## Crystals of four elements: elastic constant C11, volume per atom, Young's modulus and elastic constant C44

The 12 crystals of four elements in the following table are characterised by their elastic constant C11, volume per atom, Young's modulus and elastic constant C44, each value being the result of a calculation with LDA in CP2K.

| crystal | structure | C11 (GPa) | volume per atom (Å³) | Young's modulus (GPa) | C44 (GPa) |
|---|---|---|---|---|---|
| TiVCN | P4/mmm | 581.66 | 8.882 | 547.3 | 208.92 |
| Mg2TiSiO6 | R3 | 393.83 | 9.314 | 271.6 | 94.30 |
| Al3SbAsP | P3m1 | 130.18 | 23.413 | 100.9 | 34.83 |
| MnBi2Te2Se2 | R-3m | 90.33 | 27.234 | 67.2 | 33.64 |
| CdPbTeSe | R3m | 93.79 | 26.763 | 65.8 | 30.41 |
| Ag2HgSnSe4 | I-42m | 69.59 | 26.619 | 40.5 | 21.72 |
| Zn3Cd2Se2S3 | R3m | 102.11 | 22.056 | 67.5 | 21.07 |
| CrAgTeSe | R3m | 95.78 | 21.993 | 66.6 | 20.29 |
| Zn2Hg2SeS3 | P3m1 | 91.97 | 22.298 | 60.0 | 19.85 |
| CdSnTeSe | P4/mmm | 102.69 | 26.080 | 72.5 | 16.92 |
| InSbTe2Se | R3m | 83.88 | 28.350 | 46.3 | 14.51 |
| GeSnBi2Te5 | R3m | 69.44 | 31.423 | 44.2 | 14.04 |

Comparing the volume per atom with the elastic constant C11, one finds that a larger volume per atom goes with a lower elastic constant C11 in most of the table. The tendency does not hold everywhere. Compared with CrAgTeSe, Al3SbAsP has the larger volume per atom (23.413 Å³ against 21.993 Å³) but an elastic constant C11 that is higher, 130.18 GPa against 95.78 GPa. Averaged over the 6 crystals that contain tellurium, the volume per atom comes to 26.974 Å³, compared with 18.764 Å³ for the remainder. Among these crystals the volume per atom is largest for GeSnBi2Te5, at 31.423 Å³, and smallest for TiVCN, at 8.882 Å³. Measured volumes are usually a little larger than those from LDA, so densities from LDA tend to be slightly too high.